The Fermi velocity, minimum optical phonon frequency, mean nearest-neighbour distance and elastic constant C44 of crystals of two elements

Each of the 9 crystals of two elements in this table comes with its Fermi velocity, minimum optical phonon frequency, mean nearest-neighbour distance and elastic constant C44, as calculated with optB88-vdW in CP2K.

| crystal | structure | mean Fermi velocity (×10⁵ m/s) | min. optical phonon at Γ (cm⁻¹) | mean nearest-neighbour distance (Å) | C44 (GPa) |
|---|---|---|---|---|---|
| HfTe2 | CdI2 type | 3.63 | 94 | 2.9070 | 11.5 |
| LiAu2 | CdI2 type | 11.95 | 33 | 2.6963 | 16.1 |
| LaH2 | fluorite | 5.44 | 791 | 2.4467 | 49.3 |
| NiSi2 | fluorite | 7.12 | 298 | 2.3680 | 61.2 |
| OsO3 | ReO3 type | 6.91 | 186 | 1.8755 | 66.2 |
| ReO3 | ReO3 type | 8.56 | 364 | 1.8805 | 69.4 |
| YH2 | fluorite | 6.37 | 906 | 2.2383 | 72.1 |
| CoSi2 | fluorite | 7.32 | 311 | 2.3272 | 76.9 |
| TaN | NiAs type | 4.73 | 143 | 2.2346 | 266.5 |

TaN has the highest elastic constant C44 in the table, at 266.5 GPa, and HfTe2 the lowest, at 11.5 GPa. The mean nearest-neighbour distance generally moves against the elastic constant C44. Crystals with a higher elastic constant C44 mostly show a smaller mean nearest-neighbour distance, even if not all of them do. Not every crystal fits. CoSi2 has an elastic constant C44 of 76.9 GPa and OsO3 one of 66.2 GPa, so the elastic constant C44 of CoSi2 is higher. Yet the mean nearest-neighbour distance of CoSi2 is larger: 2.3272 Å against 1.8755 Å.